Each row of the table is one of 11 zinc vacancies. The columns give the maximum atomic spin moment, outward shift of the neighbours and maximum shift of a host atom. All entries were obtained with PBEsol in VASP 6.6.1.

```
crystal,crystal structure,defect,max. spin moment of an atom (μB),mean outward shift of neighbours (Å),max. shift of a host atom (Å)
La2ZnNiO6,R-3,"Zn vacancy, cell of 39 atoms",0.13,0.0,0.153
MgZnS2,P-4m2,"Zn vacancy, +1.5% biaxial strain in the (001) plane, cell of 31 atoms",0.20,0.1,0.103
Zn2AlGa3O8,R-3m,"Zn vacancy, cell of 27 atoms",0.42,0.1,0.096
ZnCdGe2O6,R3,"Zn vacancy, cell of 39 atoms",0.12,0.1,0.216
ZnGa2O4,spinel,"Zn vacancy, cell of 27 atoms",0.36,0.1,0.109
ZnIn2O4,spinel,"Zn vacancy, cell of 27 atoms",0.32,0.2,0.154
InGaZnO4,R3m,"Zn vacancy, cell of 27 atoms",0.39,0.2,0.184
HfZn2GeO6,R3,"Zn vacancy (site 2 of 2), cell of 39 atoms",0.14,0.2,0.174
MgZnSiO4,I2_12_12_1,"Zn vacancy, cell of 27 atoms",0.24,0.2,0.370
MgZn4O5,Cm,"Zn vacancy (site 3 of 4), cell of 29 atoms",0.23,0.2,0.237
Mg3Zn4O7,R3m,"Zn vacancy (site 1 of 4), cell of 41 atoms",0.33,0.3,0.263
```

The table shows a tendency. A larger maximum shift of a host atom usually comes with a larger outward shift of the neighbours. The Zn vacancy in ZnCdGe2O6 does not fit this pattern when set beside the Zn vacancy in ZnIn2O4. Its maximum shift of a host atom is larger, 0.216 Å against 0.154 Å. Its outward shift of the neighbours is smaller, 0.1 Å against 0.2 Å. The maximum shift of a host atom ranges from 0.096 Å for the Zn vacancy in Zn2AlGa3O8 to 0.370 Å for the Zn vacancy in MgZnSiO4. The 4 crystals that contain magnesium have a mean maximum shift of a host atom of 0.243 Å. The others have a mean of 0.155 Å.